**Density, mean nearest-neighbour distance and minimum direct gap of crystals that contain oxygen**

The following 12 crystals that contain oxygen were calculated with revPBE+D3(BJ) in CP2K, and the table reports their density, mean nearest-neighbour distance and minimum direct gap.

| crystal | density (g/cm³) | mean nearest-neighbour distance (Å) | minimum direct gap (eV) |
|---|---|---|---|
| SiO2 (Ima2) | 1.908 | 1.6134 | 6.146 |
| GeO2 (I-42d) | 3.743 | 1.7728 | 4.025 |
| Mg2As2O7 (C2/m) | 3.840 | 1.7769 | 3.061 |
| AlGa2InO6 (R3) | 6.113 | 1.9416 | 2.636 |
| CsNaI2O8 (R-3m) | 3.835 | 2.0198 | 1.892 |
| LaAlO3 (cubic perovskite) | 6.577 | 2.0464 | 3.550 |
| Mg3ZnO4 (P4/mmm) | 4.393 | 2.1051 | 3.602 |
| Mg5Cd2O7 (I4/mmm) | 5.012 | 2.1172 | 2.478 |
| MgZnO2 (P4/mmm) | 5.218 | 2.1306 | 2.891 |
| Na2O (Pn-3m) | 1.634 | 2.1708 | 0.792 |
| CeO2 (fluorite) | 7.067 | 2.3593 | 2.053 |
| BaPbO2 (Pma2) | 7.575 | 2.3737 | 1.696 |

A larger minimum direct gap usually goes with a smaller mean nearest-neighbour distance in this table. A case that does not fit is the comparison of MgZnO2 (minimum direct gap 2.891 eV, mean nearest-neighbour distance 2.1306 Å) with CsNaI2O8 (minimum direct gap 1.892 eV, mean nearest-neighbour distance 2.0198 Å), where the larger minimum direct gap is accompanied by a larger mean nearest-neighbour distance. The mean nearest-neighbour distances range from 1.6134 Å for SiO2 to 2.3737 Å for BaPbO2.